## Calculated maximum atomic spin moment and density of states near the Fermi level for point defects in crystals that contain iron

I ran PBEsol calculations in FLEUR MaX-R8.1 on 9 point defects in crystals that contain iron, and the table below collects their maximum atomic spin moment and density of states near the Fermi level. Before these calculations, all structures were relaxed with r2SCAN.

| crystal | crystal structure | defect | max. spin moment of an atom (μB) | DOS within 0.4 eV of the Fermi level (states/eV per atom) |
|---|---|---|---|---|
| Fe3Ge | P6_3/mmc | 16.7% Ni | 2.290 | 0.829 |
| MnFeCo3Ni3 | P4mm | 16.7% Pd | 2.920 | 1.216 |
| GaFe3 | Cu3Au type | Sn-doped, cell of 32 atoms | 2.377 | 0.627 |
| FeNi3 | Cu3Au type | Ge-doped, cell of 32 atoms | 2.904 | 0.949 |
| FeCo2Ge | Heusler | 25% Ni | 2.820 | 0.883 |
| Fe3Ni5Pt4 | Pmmm | 25% Zn | 3.080 | 0.928 |
| Fe11Si5 | Pm-3m | 20% Sb | 2.733 | 0.923 |
| HfFe2 | cubic Laves | 25% Ta | 1.877 | 0.916 |
| Fe | bcc | 12.5% Pd | 2.728 | 0.855 |

- The maximum atomic spin moment is largest for Fe3Ni5Pt4 with 25% Zn and smallest for HfFe2 with 25% Ta, at 3.080 μB and 1.877 μB respectively.
- Crystals with a higher density of states near the Fermi level mostly have a larger maximum atomic spin moment as well, though not in every case.
- HfFe2 with 25% Ta and Sn-doped GaFe3 do not fit the tendency. With 0.916 states/eV per atom against 0.627 states/eV per atom, HfFe2 with 25% Ta has the higher density of states near the Fermi level, while its maximum atomic spin moment of 1.877 μB is smaller than the 2.377 μB of Sn-doped GaFe3.